Calculated distance to the site's neighbours, change in volume per atom and substitution energy of palladium-doped crystals that contain platinum

The calculations used PBE in VASP and cover 9 palladium-doped crystals that contain platinum. For each, the table gives the distance to the site's neighbours, change in volume per atom and substitution energy.

| crystal | crystal structure | defect | mean distance to neighbours (Å) | change in volume (%) | substitution energy (eV) |
|---|---|---|---|---|---|
| PtAs2 | Pa-3 | Pd-doped, cell of 24 atoms | 2.530 | 0.22 | 0.596 |
| NiPt4Si5 | P3m1 | Pd-doped, cell of 30 atoms | 2.586 | −0.07 | 0.453 |
| ZrPtSi | Pnma | Pd-doped, cell of 24 atoms | 2.519 | 0.03 | 0.449 |
| Ni3Pt | Cu3Au type | Pd-doped, cell of 32 atoms | 2.585 | −0.10 | 0.370 |
| SrPt2 | cubic Laves | Pd-doped, cell of 24 atoms | 2.801 | 0.11 | 0.322 |
| ZnPtSn2 | P-3m1 | Pd-doped, cell of 36 atoms | 2.739 | −0.08 | 0.214 |
| Pt2Rh | CdI2 type | Pd-doped, +1.5% biaxial strain in the (0001) plane, cell of 27 atoms | 2.794 | 0.21 | 0.071 |
| Pt | fcc | Pd-doped, cell of 27 atoms | 2.799 | −0.13 | −0.105 |
| Fe6NiPt | Fm-3m | Pd-doped, cell of 32 atoms | 2.664 | 1.19 | −0.106 |

No consistent trend connects the distance to the site's neighbours with the change in volume per atom in this table. Pd-doped Fe6NiPt shows the largest change in volume per atom, 1.19 %. At the other end, Pd-doped Pt has the smallest change in volume per atom, −0.13 %. We consider neutral defects only. Their energies are computed for atoms exchanged with the pure elements.